Screening of crystals that contain oxygen by transverse speed of sound, elastic constant C11 and elastic constant C33

The table below lists the transverse speed of sound, elastic constant C11 and elastic constant C33 of 10 crystals that contain oxygen, all calculated with MACE-MPA-0 in MACE 0.3.16.

| crystal | structure | transverse speed of sound (km/s) | C11 (GPa) | C33 (GPa) |
|---|---|---|---|---|
| ScGaCu2O4 | R-3m | 3.0 | 185 | 341.44 |
| HfNb3O8 | R-3m | 3.2 | 384 | 326.58 |
| LaGdV2O8 | I-4m2 | 2.8 | 190 | 283.01 |
| ScAlIn2O6 | P-6m2 | 3.6 | 248 | 257.12 |
| CdBi2O6 | P4_2/mnm | 2.4 | 129 | 219.25 |
| Mg3GaInO6 | R3m | 3.4 | 196 | 212.72 |
| HfZn4SiO8 | I-4 | 2.2 | 120 | 134.39 |
| BaNb2O6 | P-31m | 2.7 | 182 | 93.62 |
| YBi2ClO4 | P4/mmm | 1.9 | 162 | 67.99 |
| Cs3CuO | P6_3/mmc | 1.3 | 20 | 27.12 |

Sorting the table by elastic constant C11 shows that the transverse speed of sound mostly increases along with it, in the sense that a higher elastic constant C11 tends to go with a higher transverse speed of sound. Not every crystal fits, though. HfNb3O8 has an elastic constant C11 of 384 GPa against 248 GPa for ScAlIn2O6, but its transverse speed of sound, at 3.2 km/s, is lower than the 3.6 km/s of ScAlIn2O6. The transverse speed of sound spans from 1.3 km/s for Cs3CuO up to 3.6 km/s for ScAlIn2O6.